This table covers 20 point defects in crystals that contain indium. For each crystal it gives the substitution energy and maximum gap near the Fermi level. The values come from calculations with PBE, run in SIESTA 5.4.2.

```
crystal     crystal structure                                                                defect  substitution energy (eV)  max. gap near the Fermi level (eV)
Al5InP6                    Cm                                            Ga-doped, cell of 24 atoms                       0.5                                 1.7
ScIn3O6                    R3                                            Sn-doped, cell of 30 atoms                       0.9                                 1.6
AlGaInN3                   Cm                                            Ge-doped, cell of 36 atoms                       0.2                                 1.4
AlGaIn2O6               P-6m2                                            Si-doped, cell of 30 atoms                      -0.9                                 1.4
ScInO3                    R3c                                            Pb-doped, cell of 40 atoms                       2.1                                 1.4
Al3Ga2InN6                 P1                                            Fe-doped, cell of 36 atoms                       3.5                                 1.2
GaInO3                    R32                                            Sn-doped, cell of 40 atoms                       0.7                                 1.1
AlIn2P3                  P3m1                                            As-doped, cell of 24 atoms                       0.1                                 1.1
BaSrIn2O5                  Cc                                            La-doped, cell of 36 atoms                      -0.9                                 1.1
ScAlIn2N4                P2/m     Sn-doped, −1% biaxial strain in the (001) plane, cell of 32 atoms                       1.1                                 0.9
In2PO5                    P-1                                             N-doped, cell of 32 atoms                       4.1                                 0.9
GaIn3O6                    R3                                            Ge-doped, cell of 40 atoms                       1.1                                 0.9
Al3InN4                 Pm-3m                                            Pb-doped, cell of 32 atoms                       4.5                                 0.7
AlIn2AsP2                P3m1  Zn-doped, +1.5% biaxial strain in the (0001) plane, cell of 24 atoms                       1.3                                 0.7
InHO2                  Pmn2_1                                             P-doped, cell of 32 atoms                       5.5                                 0.6
InGaZnO4                  R3m                                             N-doped, cell of 28 atoms                       4.5                                 0.5
Sc2InN3                 P-3m1                                            Al-doped, cell of 36 atoms                      -2.4                                 0.5
Sc5InN6                  Cmmm                                             O-doped, cell of 24 atoms                      -2.7                                 0.5
GaInCu2S4                 I-4                                            Pb-doped, cell of 32 atoms                       1.7                                 0.4
Ga2In5P7                 Imm2                                            Sn-doped, cell of 28 atoms                       1.1                                 0.3
```

In this table, the substitution energy and the maximum gap near the Fermi level show no clear relation. The highest substitution energy belongs to P-doped InHO2. The lowest substitution energy belongs to O-doped Sc5InN6.